# Log entry: ionisation energy, band gap and electron affinity of films that contain chlorine

This entry collects ionisation energy, band gap and electron affinity of 14 films that contain chlorine. We calculated everything with PBEsol, using GPAW. Structures come from an earlier relaxation with PBE.

```
crystal          crystal structure                    film  ionisation energy (eV)  band gap (eV)  electron affinity (eV)
CuCl(10-10)               wurtzite                  13.3 Å                   4.811            0.9                    3.88
Cd2P3Cl(001)                  C2/c                  11.3 Å                   5.173            0.2                    4.98
CsClO3(100)                 Pmn2_1                   6.6 Å                   6.295            5.2                    1.05
TlCl(001)                rock salt                  16.3 Å                   5.497            2.5                    2.97
Tl2Ag2AsCl(100)             Pmn2_1                   6.9 Å                   4.539            0.8                    3.71
Rb2TiCl6(111)                Fm-3m                  17.7 Å                   6.700            2.2                    4.52
CsRbPtCl6(110)               F-43m                   7.4 Å                   6.774            2.1                    4.68
Li4ICl3(10-10)                   –  14 Å, I at the surface                   5.709            3.4                    2.33
Li2BrCl(110)                P4/mmm                   5.3 Å                   6.811            5.6                    1.21
BaCl2(110)                fluorite                  15.5 Å                   6.178            4.8                    1.42
CsRbICl(11-20)                 R3m                  10.2 Å                   5.184            3.5                    1.65
Cs2PbCl6(111)                Fm-3m                  12.5 Å                   6.968            1.5                    5.44
LiAg3Cl4(100)                 C2/m                   6.4 Å                   5.910            1.9                    3.97
KCl(110)                 CsCl type                  10.9 Å                   5.585            4.2                    1.39
```

There is a general tendency for a larger electron affinity to come with a smaller band gap. CsRbPtCl6(110) and Tl2Ag2AsCl(100) don't fit this. The electron affinity of CsRbPtCl6(110) is larger (4.68 eV vs. 3.71 eV), but its band gap of 2.1 eV is larger than the 0.8 eV of Tl2Ag2AsCl(100). Rb2TiCl6(111) also goes against the trend when compared with CuCl(10-10). It has the larger electron affinity, 4.52 eV to 3.88 eV, and still its band gap of 2.2 eV is larger than the 0.9 eV found for CuCl(10-10). Li2BrCl(110) comes out with the largest band gap, 5.6 eV. The smallest band gap belongs to Cd2P3Cl(001), at 0.2 eV.